This table covers 9 elemental crystals. For each one it gives the density and mean nearest-neighbour distance. We calculated these with AM05, using Quantum ESPRESSO.

```
crystal,density (g/cm³),mean nearest-neighbour distance (Å)
S (Pm-3m),3.3,2.5395
Si (diamond),2.3,2.3561
Bi (R-3m),10.0,3.0780
Sn (diamond),5.6,2.8420
Au (P6_3/mmc),19.3,2.8649
Sn (I4/mmm),7.5,3.2500
Ge (diamond),5.3,2.4596
In (bcc),7.4,3.2253
In (I4/mmm),7.5,3.2685
```

The density and the mean nearest-neighbour distance tend to rise together. A crystal with a higher density usually has a larger mean nearest-neighbour distance too. Au and Sn (I4/mmm) go against this trend. The density of Au is higher (19.3 g/cm³ against 7.5 g/cm³). But its mean nearest-neighbour distance is smaller (2.8649 Å against 3.2500 Å). In the table, the mean nearest-neighbour distance ranges from 2.3561 Å for Si to 3.2685 Å for In (I4/mmm). So In (I4/mmm) has the largest mean nearest-neighbour distance and Si the smallest mean nearest-neighbour distance.